The 7 sheets that contain iodine in the table below were treated with PBEsol+D3(BJ) in GPAW, and their calculated electron affinity and band gap are listed. Structural relaxation had been performed separately, using PBE+D3(BJ), before the properties were calculated.

```
crystal          form  electron affinity (eV)  band gap (eV)
LiIO4        2 layers                     6.2            2.2
MgHgI4       2 layers                     4.4            1.8
PbI2         3 layers                     4.0            2.2
BiI3         4 layers                     3.8            2.3
SbAsI6   single layer                     3.8            2.0
CdI2         2 layers                     3.7            2.4
Li4I2O       3 layers                     1.8            4.2
```

Crystals with a larger band gap generally have a smaller electron affinity. LiIO4 and SbAsI6 depart from this pattern: with 2.2 eV against 2.0 eV, LiIO4 has the larger band gap, yet its electron affinity of 6.2 eV is larger than the 3.8 eV found for SbAsI6. Values of the band gap range from 1.8 eV for MgHgI4 to 4.2 eV for Li4I2O.